**Computed values for point defects in crystals that contain scandium: change in volume per atom and distance to the site's neighbours**

Each row of the table is one of 10 point defects in crystals that contain scandium. The change in volume per atom and distance to the site's neighbours are given for each. The calculations used r2SCAN and were run in the unnamed code.

```
crystal	crystal structure	defect	change in volume (%)	mean distance to neighbours (Å)
Sc4Co7Ge6	Im-3m	16.7% Si	-0.8	2.3600
Sc6TeO12	R-3	In-doped, cell of 38 atoms	0.8	2.1806
ScAl3	Cu3Au type	25% Ti	-2.6	2.8377
Sc2InN3	P-3m1	Pb-doped, +3% biaxial strain in the (0001) plane, cell of 24 atoms	1.5	2.4162
ScGaSiGeO7	P1	Sn-doped, cell of 44 atoms	2.3	1.9852
Sc4C3	I-43d	Cd-doped, cell of 28 atoms	0.2	2.3293
ScGa2InSe6	P-3m1	As-doped, cell of 30 atoms	0.4	2.4293
ScGaO3	R3c	12.5% Sn	1.2	2.1882
Sc5Co4Ni	P4/mmm	Ru-doped, cell of 40 atoms	0.3	2.7348
ScVO4	I4_1/a	10% Pb	2.0	2.0346
```

The distance to the site's neighbours and the change in volume per atom tend to move in opposite directions in this table. A crystal with a larger distance to the site's neighbours will most often have a smaller change in volume per atom. A few may break the pattern. Not every pair follows the trend. For Pb-doped Sc2InN3 the distance to the site's neighbours is 2.4162 Å and the change in volume per atom is 1.5 %. For In-doped Sc6TeO12 they are 2.1806 Å and 0.8 %. So Pb-doped Sc2InN3 has the larger distance to the site's neighbours, but its change in volume per atom is larger.